For 12 crystals that contain rubidium, we calculated the maximum zone-centre phonon frequencies without LO shift with PET-MAD-S 1.6 in UPET 0.3.1, and the results are gathered in the table below. Unlike the other columns, the mean atomic mass needs no calculation of the crystal. The formula fixes it.

| crystal | structure | mean atomic mass (u) | max. phonon at Γ, no LO shift (cm⁻¹) |
|---|---|---|---|
| RbH | rock salt | 43.2 | 442 |
| RbH | P6_3/mmc | 43.2 | 538 |
| Cs3RbLi2In2F12 | R3m | 47.8 | 507 |
| Cs2RbYF6 | Fm-3m | 55.4 | 488 |
| CsRbInCuCl6 | F-43m | 60.9 | 270 |
| Rb5NaSe3 | P-62m | 76.4 | 234 |
| RbHgCl3 | cubic perovskite | 78.5 | 235 |
| Rb5CuSe3 | P-62m | 80.9 | 182 |
| RbInPbP2 | P-4m2 | 93.9 | 224 |
| Rb2SnI4BrCl | I4mm | 101.4 | 269 |
| CsRbPb2Br6 | P4/mmm | 111.2 | 164 |
| RbAgI2 | P-3m1 | 111.8 | 100 |

RbH (P6_3/mmc) has the highest maximum zone-centre phonon frequency without LO shift of the table, 538 cm⁻¹. At the other end is RbAgI2, with 100 cm⁻¹. Crystals with a higher mean atomic mass mostly have a lower maximum zone-centre phonon frequency without LO shift, although this is a tendency rather than a strict rule. Not every pair follows this. Although Rb2SnI4BrCl has a higher mean atomic mass than Rb5NaSe3 (101.4 u against 76.4 u), its maximum zone-centre phonon frequency without LO shift is higher (269 cm⁻¹ against 234 cm⁻¹).